### Results for crystals that contain gallium: density and mean nearest-neighbour distance

Calculations with r2SCAN in VASP gave the density and mean nearest-neighbour distance of the 10 crystals that contain gallium shown below. The mean atomic mass follows directly from each formula and is not a calculated quantity.

```
crystal	structure	density (g/cm³)	mean nearest-neighbour distance (Å)	mean atomic mass (u)
ScGa3N4	P-43m	5.3	1.98	39
GaInHgSe4	I-4	6.0	2.49	100
AlGa3Se6	R3	5.5	2.53	71
ZnGaInTe4	I-4	5.6	2.67	109
Ga2InBN4	P3m1	6.0	1.82	40
AlGa6As5P2	R3m	4.7	2.41	63
AlGaInAs3	Pm	4.9	2.48	73
AlGaIn2SbAs3	Pmm2	5.2	2.55	84
AlGa4InP6	P3m1	4.0	2.38	51
Ga3SbP2	P2/m	5.7	2.60	65
```

No crystal in the table exceeds the mean nearest-neighbour distance of ZnGaInTe4, which is 2.67 Å. None falls below that of Ga2InBN4, which is 1.82 Å. Where the mean nearest-neighbour distance is larger, the mean atomic mass is mostly higher too. The trend does not hold for Ga3SbP2 against GaInHgSe4. Although Ga3SbP2 has a larger mean nearest-neighbour distance, 2.60 Å compared with 2.49 Å, its mean atomic mass of 65 u is lower than the 100 u of GaInHgSe4.